We calculated the band gaps of 11 crystals that contain sulfur with optB86b-vdW, using VASP 6.6.1, and list them in the following table. Lattice parameters and atomic positions were fixed at the values from a PBEsol relaxation. The mean atomic mass is taken from the formulas. It is not an output of the calculations.

```
crystal            band gap (eV)  mean atomic mass (u)
ZnCo2S4 (spinel)           0.604                    44
NaLiTaNbS6 (R3)            1.209                    50
MnCu2SnS4 (I-42m)          0.000                    54
Zr2CS (P6_3/mmc)           0.000                    57
NaSr2OsS6 (Fm-3m)          0.000                    58
Ge4Se3S (P4/mmm)           0.000                    70
ScPb2AsS6 (Fm-3m)          0.000                    73
Ge2TeS (Cm)                0.473                    76
ZnCd4Se2S3 (Imm2)          0.710                    77
Pb4Se3S (P4/mmm)           0.180                   137
Pb3Te2S (Cmcm)             0.293                   151
```

Within these crystals, the mean atomic mass gives little guide to the band gap.